Results for point defects in crystals that contain selenium: distance to the site's neighbours and maximum atomic spin moment

For 9 point defects in crystals that contain selenium, the distance to the site's neighbours and maximum atomic spin moment were computed at the rev-vdW-DF2 level with VASP 6.6.1. The table gives the results.

| crystal | crystal structure | defect | mean distance to neighbours (Å) | max. spin moment of an atom (μB) |
|---|---|---|---|---|
| Bi2Se | P-3m1 | 12.5% Fe | 2.745 | 2.39 |
| ZrVSe2S2 | P-3m1 | P-doped, cell of 24 atoms | 2.579 | 1.10 |
| VSbSe4 | P-6m2 | Ti-doped, +2% biaxial strain in the (0001) plane, cell of 24 atoms | 2.598 | 1.06 |
| CrSe2 | P6_3/mmc | 25% I, +1% biaxial strain in the (0001) plane | 2.684 | 1.04 |
| NbWTe2Se2 | P3m1 | 25% V | 2.606 | 0.85 |
| NbVSe2S2 | P3m1 | As-doped, cell of 24 atoms | 2.624 | 0.72 |
| VWSe2S2 | P3m1 | P-doped, cell of 24 atoms | 2.421 | 0.70 |
| SiSe2 | Ibam | P-doped, cell of 36 atoms | 2.244 | 0.28 |
| GeSnSe2 | Pmn2_1 | 25% Al | 2.492 | 0.14 |

Of all entries, Bi2Se with 12.5% Fe has the largest distance to the site's neighbours, 2.745 Å, and P-doped SiSe2 the smallest, 2.244 Å. The table shows a tendency for the maximum atomic spin moment to rise along with the distance to the site's neighbours. As-doped NbVSe2S2 and P-doped ZrVSe2S2 go against this tendency. As-doped NbVSe2S2 has the larger distance to the site's neighbours (2.624 Å against 2.579 Å), yet its maximum atomic spin moment, 0.72 μB, is smaller than that of P-doped ZrVSe2S2, 1.10 μB.